For 17 films that contain sulfur, I calculated the ionisation energy, electron affinity and band gap with rSCAN as implemented in VASP 6.6.1. The results are collected in the following table. The crystal structures had been relaxed with PBEsol before these calculations.

| crystal | crystal structure | film | ionisation energy (eV) | electron affinity (eV) | band gap (eV) |
|---|---|---|---|---|---|
| Na2SO4(010) | Fddd | 4.9 Å | 6.8 | 1.5 | 5.29 |
| KHS(110) | Pmc2_1 | 4.1 Å | 4.5 | 1.0 | 3.51 |
| Mg4TeS3(11-20) | P3m1 | 4.2 Å | 6.1 | 3.0 | 3.05 |
| CsLuS2(11-20) | P6_3/mmc | 9.9 Å | 4.2 | 1.7 | 2.52 |
| Zn2TeS(11-20) | P3m1 | 8.1 Å | 5.8 | 3.3 | 2.46 |
| In2S3(0001) | R-3c | 8.8 Å | 7.3 | 5.1 | 2.19 |
| TlBiS2(11-20) | R-3m | 4.1 Å | 5.2 | 3.1 | 2.15 |
| CaPbS2(11-20) | R-3m | 8.1 Å | 4.6 | 2.5 | 2.13 |
| ThS2(001) | Pnma | 12.8 Å | 5.4 | 3.5 | 1.93 |
| HgS(11-20) | wurtzite | 4.2 Å | 5.9 | 4.1 | 1.76 |
| CdHgS2(11-20) | – | 8 Å, S at the surface | 6.2 | 4.5 | 1.71 |
| CdHgSeS(11-20) | – | 8 Å, Se at the surface | 6.0 | 4.4 | 1.65 |
| Cd2HgSeS2(11-20) | P3m1 | 8.4 Å | 6.0 | 4.5 | 1.56 |
| ZnCd2Hg2S5(100) | Imm2 | 8.1 Å | 6.0 | 4.5 | 1.52 |
| ZnHgSeS(11-20) | P3m1 | 10.1 Å | 5.9 | 4.5 | 1.39 |
| In2CS(11-20) | P3m1 | 3.8 Å | 5.3 | 4.0 | 1.31 |
| Ge5Te3S2(010) | Cm | 8.0 Å | 5.0 | 4.1 | 0.88 |

- Crystals with a larger band gap tend to have a smaller electron affinity, although the trend is not without exceptions.
- The tendency does not hold for In2S3(0001) and In2CS(11-20). The band gap of In2S3(0001) is larger (2.19 eV, against 1.31 eV for In2CS(11-20)). Its electron affinity is larger (5.1 eV, against 4.0 eV).
- A similar departure occurs for CdHgS2(11-20) relative to Ge5Te3S2(010): the band gap is larger for CdHgS2(11-20) (1.71 eV versus 0.88 eV), but the electron affinity is larger for CdHgS2(11-20) (4.5 eV versus 4.1 eV).
- Of the crystals in the table, 6 contain mercury. Their mean electron affinity is 4.4 eV, while that of the others is 3.0 eV.